**Lattice parameter a and maximum zone-centre phonon frequency without LO shift, computed for crystals of space group P-42m that contain gold**

The following table gives lattice parameter a and maximum zone-centre phonon frequency without LO shift for 6 crystals of space group P-42m that contain gold, as calculated by UPET at the PET-OMat-S level.

```
crystal    a (Å)  max. phonon at Γ, no LO shift (cm⁻¹)
Zn3Al5Au4   6.15                                   287
Li2AuAsS4   5.56                                   364
Ag2AuAsS4   5.66                                   312
Cu2AuAsS4   5.47                                   303
Al5In3Au4   6.28                                   277
Al5Au4Sn3   6.34                                   294
```

The largest lattice parameter a in the table is that of Al5Au4Sn3 (6.34 Å), the smallest that of Cu2AuAsS4 (5.47 Å). A larger lattice parameter a mostly goes with a lower maximum zone-centre phonon frequency without LO shift. The tendency does not hold for Li2AuAsS4 compared with Cu2AuAsS4. Although Li2AuAsS4 has the larger lattice parameter a (5.56 Å, against 5.47 Å for Cu2AuAsS4), its maximum zone-centre phonon frequency without LO shift of 364 cm⁻¹ is higher than the 303 cm⁻¹ of Cu2AuAsS4.